## Crystals that contain yttrium, density, formation energy and volume per atom

Values for density, formation energy and volume per atom of 15 crystals that contain yttrium come from PW91 calculations run in GPAW 26.7.0.

| crystal | density (g/cm³) | formation energy (eV/atom) | volume per atom (Å³) |
|---|---|---|---|
| YAlN2 (P4/mmm) | 4.906 | -1.06 | 12.18 |
| YScN2 (P4/mmm) | 5.116 | -1.79 | 13.13 |
| Y2ScAlO6 (P4/mmm) | 5.002 | -3.17 | 11.48 |
| YScP2 (P4/mmm) | 3.900 | -1.59 | 20.84 |
| Y2AlGaO6 (R-3) | 5.639 | -3.01 | 10.91 |
| LuYO3 (P3m1) | 7.782 | -3.54 | 13.31 |
| LaYF6 (P2/m) | 4.314 | -4.12 | 16.44 |
| YTe (NiAs type) | 6.091 | -1.37 | 29.51 |
| YGaO3 (R-3c) | 6.005 | -2.69 | 11.43 |
| YAlO3 (P3m1) | 4.344 | -3.07 | 12.53 |
| YAlO3 (R-3c) | 5.260 | -3.35 | 10.35 |
| YScO3 (P3m1) | 4.851 | -3.53 | 12.45 |
| Y2ZnCu (Heusler) | 5.815 | -0.32 | 21.90 |
| YScAs2 (P4/mmm) | 5.180 | -1.46 | 22.74 |
| LaYO3 (P3m1) | 6.041 | -3.50 | 15.16 |

Here the formation energy and the density look unrelated. With almost equal formation energy (-3.54 eV/atom and -3.50 eV/atom), LuYO3 and LaYO3 still differ clearly in density (7.782 g/cm³ and 6.041 g/cm³). At 7.782 g/cm³, the density of LuYO3 is the highest here. The density of YScP2, 3.900 g/cm³, is the lowest. Going down the group (YScN2 5.116 g/cm³, YScP2 3.900 g/cm³, YScAs2 5.180 g/cm³), the density does not change in one direction.

Densities from PW91 are usually slightly low, because the volumes it gives are slightly larger than measured.